## Crystals of space group Pmmm that contain copper: Fermi velocity, density of states near the Fermi level, density and lattice parameter a

The table lists the Fermi velocity, density of states near the Fermi level, density and lattice parameter a of 16 crystals of space group Pmmm that contain copper, all calculated with PBEsol in GPAW 26.7.0.

| crystal | mean Fermi velocity (×10⁵ m/s) | DOS within 0.2 eV of the Fermi level (states/eV per atom) | density (g/cm³) | a (Å) |
|---|---|---|---|---|
| ZnGaCu | 10.8 | 0.288 | 7.02 | 2.660 |
| CdCu3 | 10.6 | 0.299 | 9.39 | 2.904 |
| GaCu3 | 9.9 | 0.300 | 8.81 | 2.638 |
| ZnCu3 | 9.3 | 0.306 | 8.94 | 2.587 |
| AlCu2Au | 9.5 | 0.308 | 10.63 | 2.893 |
| GaCdCu | 10.5 | 0.312 | 7.67 | 2.787 |
| AlGaCu | 10.3 | 0.327 | 5.53 | 2.885 |
| AlCuAgPt | 6.9 | 0.382 | 11.47 | 3.627 |
| InNiCuAg | 6.3 | 0.424 | 9.87 | 3.535 |
| Ta2AlCu | 4.1 | 0.531 | 12.10 | 2.817 |
| Nb2AlCu | 3.9 | 0.652 | 7.42 | 2.828 |
| InCuAgRu | 3.4 | 0.741 | 10.53 | 3.750 |
| CoCu3 | 3.1 | 0.841 | 9.27 | 2.461 |
| NbCoCuAg | 3.5 | 0.866 | 9.68 | 3.066 |
| AlNiCuMo | 2.5 | 1.044 | 7.91 | 3.662 |
| NiCuRu2 | 3.3 | 1.157 | 11.01 | 2.564 |

The lattice parameter a ranges from 2.461 Å for CoCu3 to 3.750 Å for InCuAgRu. We find no clear connection between the lattice parameter a and the density among these crystals. With almost equal lattice parameter a (3.627 Å for AlCuAgPt, 3.662 Å for AlNiCuMo), the two crystals still reach quite different values of density, 11.47 g/cm³ and 7.91 g/cm³. These calculations leave open whether every crystal listed here can be made. Some exist only on paper.